**Calculated mean nearest-neighbour distance, minimum optical phonon frequency and maximum zone-centre phonon frequency without LO shift of crystals that contain manganese**

Mean nearest-neighbour distance, minimum optical phonon frequency and maximum zone-centre phonon frequency without LO shift, calculated with CHGNet 0.3.0 in the chgnet package, for 9 crystals that contain manganese. Values are below. Not computed: mean atomic mass. It is fixed by the formula.

| crystal | structure | mean nearest-neighbour distance (Å) | min. optical phonon at Γ (cm⁻¹) | mean atomic mass (u) | max. phonon at Γ, no LO shift (cm⁻¹) |
|---|---|---|---|---|---|
| Mn3SO6 | R-3 | 1.86 | 104.98 | 29 | 772.77 |
| TiMnO3 | Imma | 1.99 | -86.16 | 30 | 750.97 |
| SrMnInO4 | I4mm | 2.04 | -174.14 | 46 | 590.01 |
| Sr2MnGeO6 | P-3m1 | 2.09 | 36.88 | 40 | 676.88 |
| Na2MnFeF6 | C2/m | 2.16 | 40.95 | 27 | 348.41 |
| MnFe | CsCl type | 2.42 | 91.09 | 55 | 98.47 |
| MnAlNi2 | Heusler | 2.50 | 122.37 | 50 | 219.45 |
| Ti2MnFe | P4/mmm | 2.56 | 138.93 | 52 | 267.19 |
| MnS | NiAs type | 2.58 | -74.24 | 43 | 179.42 |

As mean nearest-neighbour distance goes up, maximum zone-centre phonon frequency without LO shift mostly goes down. A few rows do not fit. One case that does not fit: Ti2MnFe against MnFe. The mean nearest-neighbour distance of Ti2MnFe is larger (2.56 Å against 2.42 Å). Its maximum zone-centre phonon frequency without LO shift is higher (267.19 cm⁻¹ against 98.47 cm⁻¹). Negative values in the phonon table are imaginary frequencies. The structure is not stable in this form.